Calculated values of change in volume per atom, substitution energy and distance to the site's neighbours across nitrogen-doped crystals that contain carbon

Using PBE as implemented in VASP, we computed the change in volume per atom, substitution energy and distance to the site's neighbours of 10 nitrogen-doped crystals that contain carbon. The table below summarizes these values.

```
crystal     crystal structure                     defect  change in volume (%)  substitution energy (eV)  mean distance to neighbours (Å)
Ti3NbAl2C2               P3m1  N-doped, cell of 32 atoms                  −0.7                      −2.0                            2.098
TaC                 rock salt  N-doped, cell of 32 atoms                  −0.1                      −0.8                            2.305
TiNbC2                   R-3m  N-doped, cell of 28 atoms                  −0.3                      −1.3                            2.216
Si5PbC6                  P3m1  N-doped, cell of 36 atoms                  −0.4                      −0.4                            1.953
TiTaC2                   R-3m  N-doped, cell of 28 atoms                  −0.3                      −1.2                            2.222
HfSiC2                   P3m1  N-doped, cell of 32 atoms                  −0.7                      −2.4                            1.808
ZrNb3Si2C6               P3m1  N-doped, cell of 36 atoms                  −0.5                      −1.0                            2.011
Ta4NbC5                  C2/m  N-doped, cell of 30 atoms                  −0.1                      −0.8                            2.297
C                     diamond  N-doped, cell of 54 atoms                   0.4                       4.4                            1.605
TiMoC                    P3m1  N-doped, cell of 27 atoms                  −0.3                      −1.3                            2.112
```

Of the entries, 3 crystals contain silicon, and their mean change in volume per atom is −0.5 %, whereas the remaining crystals average −0.2 %. In general, the substitution energy is higher where the change in volume per atom is larger, although the trend is not strict. Compare N-doped TiNbC2 with N-doped ZrNb3Si2C6. The change in volume per atom is larger for N-doped TiNbC2 (−0.3 % against −0.5 %), but the substitution energy of N-doped TiNbC2 is lower (−1.3 eV against −1.0 eV).

Energies of the neutral defects are given relative to the pure elements, with which atoms are exchanged.